Calculated product of resistivity and mean free path and Poisson's ratio of crystals that contain nickel

The data set covers 14 crystals that contain nickel. For each of them the table gives the product of resistivity and mean free path and Poisson's ratio, calculated with PBEsol in VASP.

```json
[
  {"crystal": "NiN (zinc blende)", "resistivity × mean free path (×10⁻¹⁶ Ω m²)": 4.1, "Poisson's ratio": 0.440},
  {"crystal": "NiS (NiAs type)", "resistivity × mean free path (×10⁻¹⁶ Ω m²)": 10.6, "Poisson's ratio": 0.429},
  {"crystal": "Ti3Ni2Mo (P4/mmm)", "resistivity × mean free path (×10⁻¹⁶ Ω m²)": 8.4, "Poisson's ratio": 0.369},
  {"crystal": "Al3NiCuRu (P3m1)", "resistivity × mean free path (×10⁻¹⁶ Ω m²)": 9.5, "Poisson's ratio": 0.360},
  {"crystal": "NiSi2 (fluorite)", "resistivity × mean free path (×10⁻¹⁶ Ω m²)": 12.8, "Poisson's ratio": 0.351},
  {"crystal": "TaNi2 (I4/mmm)", "resistivity × mean free path (×10⁻¹⁶ Ω m²)": 12.9, "Poisson's ratio": 0.345},
  {"crystal": "NiMo (P4/mmm)", "resistivity × mean free path (×10⁻¹⁶ Ω m²)": 5.4, "Poisson's ratio": 0.328},
  {"crystal": "GaNi3 (Cu3Au type)", "resistivity × mean free path (×10⁻¹⁶ Ω m²)": 9.5, "Poisson's ratio": 0.318},
  {"crystal": "VNiSi (half-Heusler)", "resistivity × mean free path (×10⁻¹⁶ Ω m²)": 9.9, "Poisson's ratio": 0.310},
  {"crystal": "TiNiSb (half-Heusler)", "resistivity × mean free path (×10⁻¹⁶ Ω m²)": 10.7, "Poisson's ratio": 0.301},
  {"crystal": "CoNiPt2 (I4/mmm)", "resistivity × mean free path (×10⁻¹⁶ Ω m²)": 5.9, "Poisson's ratio": 0.300},
  {"crystal": "NiIr (P4/mmm)", "resistivity × mean free path (×10⁻¹⁶ Ω m²)": 4.9, "Poisson's ratio": 0.297},
  {"crystal": "SrNi2Ge2 (I4/mmm)", "resistivity × mean free path (×10⁻¹⁶ Ω m²)": 9.9, "Poisson's ratio": 0.284},
  {"crystal": "NiRu3 (Cu3Au type)", "resistivity × mean free path (×10⁻¹⁶ Ω m²)": 4.4, "Poisson's ratio": 0.275}
]
```

The product of resistivity and mean free path ranges from 4.1 ×10⁻¹⁶ Ω m² for NiN up to 12.9 ×10⁻¹⁶ Ω m² for TaNi2. The product of resistivity and mean free path and the Poisson's ratio appear unrelated in this set of crystals.